# Results for crystals that contain selenium: band gaps

The table lists band gaps for 10 crystals that contain selenium, calculated with sX-LDA in VASP 6.6.1. Structures used here come from an earlier relaxation with r2SCAN. The mean atomic mass is not a calculated result. It follows from the chemical formula.

| crystal | structure | mean atomic mass (u) | band gap (eV) |
|---|---|---|---|
| Na2LiTaSe3S | Cm | 62.86 | 3.15 |
| Zn5Se4S | R3m | 67.48 | 2.30 |
| BeCu2SnSe4 | Aem2 | 71.34 | 0.00 |
| ZnCu2GeSe4 | I-42m | 72.62 | 0.88 |
| Ga2Se3 | Cc | 75.27 | 1.77 |
| In4Cu4Se7S | Imm2 | 81.15 | 0.79 |
| Hg5Se4S | R3m | 135.09 | 0.00 |
| HgSe | zinc blende | 139.78 | 0.00 |
| Hg3TeSeS | Imm2 | 140.07 | 0.00 |
| Pt2TeSe | P4/mmm | 149.18 | 0.00 |

Separating the 3 crystals that contain mercury from the others gives mean band gaps of 0.00 eV and 1.27 eV, respectively. Crystals with a larger band gap tend to have a lower mean atomic mass. The tendency does not hold for In4Cu4Se7S compared with BeCu2SnSe4. With band gap values of 0.79 eV and 0.00 eV, their mean atomic masses are 81.15 u and 71.34 u, so the mean atomic mass of In4Cu4Se7S is higher. Limitation: calculations like these say nothing about whether every crystal listed can be made. Several exist only on paper.